### Computed surface energy and mean nearest-neighbour distance of films with (010) faces

The surface energy and mean nearest-neighbour distance of 7 films with (010) faces were calculated with PBE in the unnamed code and are gathered in the table that follows.

| crystal | crystal structure | film | surface energy (J/m²) | mean nearest-neighbour distance (Å) |
|---|---|---|---|---|
| HfTiSi4(010) | Amm2 | 5.4 Å | 2.0 | 2.5187 |
| ZnCd3O4(010) | C2/m | 6.6 Å | 1.0 | 2.1046 |
| CuSn4(010) | Ccce | 6.0 Å | 0.3 | 2.7610 |
| CaSb2(010) | P2_1/m | 4.3 Å | 0.5 | 2.9641 |
| SiGe2Pb(010) | Cm | 10.5 Å | 0.6 | 2.5200 |
| AlNiCu(010) | Cm | 4.1 Å | 1.8 | 2.4449 |
| MgZn2CdO4(010) | Amm2 | 8.0 Å | 1.8 | 1.8542 |

At 2.9641 Å, the mean nearest-neighbour distance of CaSb2(010) is the largest listed, whereas that of MgZn2CdO4(010), at 1.8542 Å, is the smallest. There is a broad tendency for the mean nearest-neighbour distance to move opposite to the surface energy, so that a higher surface energy mostly comes with a smaller mean nearest-neighbour distance. Not every pair follows it, however. For HfTiSi4(010) the surface energy is 2.0 J/m² and for ZnCd3O4(010) it is 1.0 J/m², so HfTiSi4(010) has the higher surface energy, but its mean nearest-neighbour distance of 2.5187 Å is larger than the 2.1046 Å found for ZnCd3O4(010).